# Calculated effective hole mass and band gap for single layers

The table below lists effective hole mass and band gap for 17 single layers, all calculated with GLLB-SC in GPAW 26.7.0. We did not relax the structures in this step. That had already been done with r2SCAN.

```
crystal	hole mass (mₑ)	band gap (eV)
GaInSe2	3.41	2.58
ZnSnS2	2.16	2.99
GaInS2	3.75	3.21
Mg2IBr3	0.57	6.37
GeAs	0.36	2.34
Ga8TeSe3S4	0.28	3.12
HgCl2	1.46	4.51
BN	0.81	7.92
Pt4Te4SeS3	1.02	1.28
ZrHf3S8	0.31	2.46
In2SeS	4.04	2.88
WMoSe2S2	0.48	2.13
BaIn2Te4	0.36	1.34
ScBiSb2S6	1.05	2.08
GaInTe2	2.43	2.18
SiAs	0.38	2.80
Pb2SeS	0.31	2.70
```

Of all the crystals listed, In2SeS has the largest effective hole mass (4.04 mₑ) and Ga8TeSe3S4 the smallest (0.28 mₑ). We could not find any clear link between band gap and effective hole mass in these results. Taking the 5 crystals that contain indium as one group, their mean effective hole mass is 2.80 mₑ, while the rest of the table averages 0.77 mₑ.